This table covers 16 crystals that contain selenium. Its columns give the density, mean nearest-neighbour distance, minimum optical phonon frequency and formation energy. The numbers come from r2SCAN calculations run in the unnamed code.

| crystal | structure | density (g/cm³) | mean nearest-neighbour distance (Å) | min. optical phonon at Γ (cm⁻¹) | formation energy (eV/atom) |
|---|---|---|---|---|---|
| Hg5Te2Se2S | R3m | 7.7 | 2.677 | 14 | −0.200 |
| Cu2HgSnSe4 | I-42m | 6.4 | 2.473 | 36 | −0.334 |
| Sn3TeSe2 | C2/c | 6.1 | 2.992 | −59 | −0.346 |
| Sn2SeS | P4/mmm | 5.6 | 2.961 | −119 | −0.398 |
| CdSnSe2 | P4/mmm | 6.5 | 2.923 | 38 | −0.519 |
| SnPb3Te2Se2 | R3m | 7.6 | 3.098 | 14 | −0.522 |
| MgWSe4 | P2/c | 6.1 | 2.459 | 37 | −0.537 |
| CdPbTeSe | R3m | 7.6 | 2.985 | 45 | −0.542 |
| Cd3Hg2Se2S3 | R3m | 6.1 | 2.574 | 16 | −0.570 |
| AlGaIn2Se4 | I-42m | 5.1 | 2.596 | −47 | −0.690 |
| HfSiSe4 | I4_1/amd | 5.9 | 2.349 | −38 | −0.843 |
| AlCuSeS | I2_12_12_1 | 4.2 | 2.312 | 66 | −0.865 |
| Na3SbSe4 | I-43m | 4.0 | 2.711 | 55 | −0.882 |
| Zn3SeS2 | P3m1 | 4.6 | 2.356 | 56 | −0.936 |
| Li2CdSiSe4 | I-4 | 4.0 | 2.400 | 59 | −0.967 |
| Mg2HfGeSe6 | R3 | 5.5 | 2.610 | 56 | −1.001 |

Let us start with the minimum optical phonon frequency. AlCuSeS has the highest minimum optical phonon frequency in the table, at 66 cm⁻¹. Sn2SeS has the lowest, at −119 cm⁻¹. A pattern appears when we sort by formation energy. As the formation energy becomes higher, the minimum optical phonon frequency mostly becomes lower. Some crystals may break the pattern. Be careful with this trend. For CdSnSe2, the formation energy is −0.519 eV/atom and the minimum optical phonon frequency is 38 cm⁻¹. For HfSiSe4, the formation energy is −0.843 eV/atom and the minimum optical phonon frequency is −38 cm⁻¹. Here the higher formation energy comes with a minimum optical phonon frequency that is higher. Likewise, Cu2HgSnSe4 and AlGaIn2Se4 do not fit the tendency. The formation energy of Cu2HgSnSe4, −0.334 eV/atom, is higher than the −0.690 eV/atom of AlGaIn2Se4. Even so, Cu2HgSnSe4 has the higher minimum optical phonon frequency. Its value is 36 cm⁻¹, while AlGaIn2Se4 has −47 cm⁻¹. Let us compare averages. The 5 crystals that contain tin have a mean minimum optical phonon frequency of −18 cm⁻¹. The rest have a mean minimum optical phonon frequency of 29 cm⁻¹. Look at the signs of the phonon frequencies in this table. A negative value here stands for an imaginary frequency. An imaginary frequency means that the structure is not stable in this form.